Below are effective electron mass and band gap for 7 crystals of four elements. All numbers come from PBE+D4 calculations run in VASP 6.6.1. Geometries come from an earlier relaxation with PBE.

| crystal | structure | electron mass (mₑ) | band gap (eV) |
|---|---|---|---|
| MgCu2Si2O6 | R-3 | 0.57 | 0.98 |
| Al2CuAgO4 | P-6m2 | 0.65 | 1.03 |
| Mg2Zn2CdO5 | Cm | 0.22 | 1.13 |
| AlGaIn2O6 | R3 | 0.22 | 1.96 |
| Zn4B3SbO10 | Cm | 0.94 | 2.32 |
| Na2MgSi2O6 | R-3 | 0.43 | 3.15 |
| BaCaCl2F2 | Imma | 0.45 | 5.55 |

Between MgCu2Si2O6 (0.98 eV) and BaCaCl2F2 (5.55 eV) lies the whole spread of band gap in this table. The band gap and the effective electron mass do not follow each other in any clear way here.